### The band gap and mean nearest-neighbour distance of crystals of space group C2

Below, the band gap and mean nearest-neighbour distance of 7 crystals of space group C2 are shown. These values were obtained from PBE calculations in the unnamed plane-wave code. The mean atomic mass was not calculated here. It is given by the chemical formula alone.

```
crystal     band gap (eV)  mean atomic mass (u)  mean nearest-neighbour distance (Å)
Ta3SiGe5              0.0                   104                                2.649
KMnP2S7               0.0                    35                                2.195
LaYTa2O8              4.1                    60                                1.982
Na3LiAl4O8            3.8                    19                                1.881
GaB6As                0.0                    26                                1.823
HfSi2GeO8             4.4                    36                                1.669
TiSi2O6               4.2                    22                                1.653
```

When the crystals are compared, a larger mean nearest-neighbour distance is usually matched by a smaller band gap. One exception is LaYTa2O8 compared with GaB6As: LaYTa2O8 has the larger mean nearest-neighbour distance of the two (1.982 Å against 1.823 Å), yet its band gap is larger (4.1 eV against 0.0 eV).

Measured band gaps are usually larger than those calculated with PBE.